## Computed minimum direct gaps for crystals that contain cadmium

Calculations with G0W0@PBEsol in VASP gave the minimum direct gaps of 15 crystals that contain cadmium, which are collected in the table below. Before these calculations, the structures had been relaxed using PBEsol. Unlike the other columns, the mean atomic mass was taken from the formula rather than calculated.

| crystal | structure | minimum direct gap (eV) | mean atomic mass (u) |
|---|---|---|---|
| CaCdC2O6 | R-3 | 6.90 | 27 |
| Zn3CdSe3S | R3m | 1.98 | 72 |
| CdF2 | fluorite | 6.16 | 50 |
| CdCN2 | R-3m | 3.69 | 38 |
| CdSiCS | P3m1 | 1.73 | 46 |
| CaZnCdSe3 | P3m1 | 1.76 | 76 |
| ZnCdHgTe3 | Imm2 | 0.85 | 127 |
| Zn3CdS4 | P-43m | 2.70 | 55 |
| Zn3CdO4 | P3m1 | 0.95 | 47 |
| Cd2HgF6 | P-3m1 | 3.99 | 60 |
| CdZnS2 | R3m | 2.35 | 60 |
| ZnCd2F6 | P-3m1 | 6.15 | 45 |
| Zn3CdF8 | C2/m | 6.48 | 38 |
| Zn3CdTeS3 | P3m1 | 0.87 | 67 |
| Zn3CdSe4 | P3m1 | 1.72 | 78 |

Crystals with a higher mean atomic mass tended to have a smaller minimum direct gap. Compared with CdSiCS, Cd2HgF6 had a higher mean atomic mass, 60 u against 46 u, and yet a larger minimum direct gap, 3.99 eV against 1.73 eV, contrary to the tendency. Zn3CdSe3S and Zn3CdO4 formed another exception. Even though Zn3CdSe3S showed a higher mean atomic mass than Zn3CdO4 (72 u and 47 u), the minimum direct gap calculated for Zn3CdSe3S, 1.98 eV, was larger than the 0.95 eV calculated for Zn3CdO4. Splitting the table gave a mean minimum direct gap of 5.70 eV for the 4 crystals that contain fluorine and of 2.32 eV for the others.